The band gap, ionisation energy and electron affinity given here for 8 films with (110) faces that contain selenium are calculated values (LAK, VASP). The calculations used crystal structures that had been relaxed with PBE.

| crystal | crystal structure | film | band gap (eV) | ionisation energy (eV) | electron affinity (eV) |
|---|---|---|---|---|---|
| Cd3Se2S(110) | Cmc2_1 | 8.5 Å | 2.15 | 6.3 | 4.13 |
| Y2Si2SeO6(110) | – | 11 Å, Se at the surface | 4.37 | 6.8 | 2.45 |
| CdSe(110) | zinc blende | 13.2 Å | 1.71 | 6.1 | 4.38 |
| GeSe2(110) | I-42d | 15.0 Å | 1.87 | 6.5 | 4.59 |
| MgSe(110) | rock salt | 11.7 Å | 1.86 | 5.3 | 3.47 |
| InAgSe2(110) | I-42d | 4.4 Å | 2.24 | 6.1 | 3.89 |
| PbSe(110) | rock salt | 13.1 Å | 1.40 | 4.9 | 3.51 |
| HgSe(110) | zinc blende | 20.0 Å | 0.23 | 5.5 | 5.31 |

The band gap ranges from 0.23 eV for HgSe(110) to 4.37 eV for Y2Si2SeO6(110). Crystals with a larger band gap tend to have a higher ionisation energy, although not without exception. Although the band gap of InAgSe2(110) (2.24 eV) is larger than that of GeSe2(110) (1.87 eV), the ionisation energy of InAgSe2(110) (6.1 eV) is lower than that of GeSe2(110) (6.5 eV).